Calculated Fermi velocity and density of states near the Fermi level of crystals that contain tungsten

Each row of the table below is one of 15 crystals that contain tungsten. The columns give the Fermi velocity and density of states near the Fermi level, which we calculated with r2SCAN+rVV10 in VASP. As a first step, done beforehand, the crystal structures had been relaxed with r2SCAN.

```
crystal   structure  mean Fermi velocity (×10⁵ m/s)  DOS within 0.2 eV of the Fermi level (states/eV per atom)
WGe2         I4/mmm                             4.7                                                       0.20
HfWCN           R3m                             6.6                                                       0.30
WB             Cmcm                             7.0                                                       0.37
WMo       CsCl type                             6.6                                                       0.48
WMo2      CdI2 type                             8.0                                                       0.50
WMo3           R-3m                             8.0                                                       0.52
WMo2           Fmmm                             7.6                                                       0.52
WAs          I4_1md                             4.3                                                       0.59
NbW            Cmme                             6.1                                                       0.66
TaWSiC          R3m                             4.3                                                       0.70
RhW            Pmma                             5.4                                                       0.70
NbWSiC          R3m                             4.0                                                       0.76
Ru3W           R-3m                             3.3                                                       1.42
Ti3W           R-3m                             2.8                                                       1.70
Ag3W     Cu3Au type                             1.8                                                       2.08
```

When we sorted the crystals by Fermi velocity, the density of states near the Fermi level mostly went the other way: where the Fermi velocity was higher, the density of states near the Fermi level was usually lower. The trend did not hold for every pair. WMo3 had the higher Fermi velocity (8.0 ×10⁵ m/s against 4.7 ×10⁵ m/s), yet its density of states near the Fermi level (0.52 states/eV per atom) was higher than that of WGe2 (0.20 states/eV per atom). The density of states near the Fermi level was highest for Ag3W at 2.08 states/eV per atom and lowest for WGe2 at 0.20 states/eV per atom.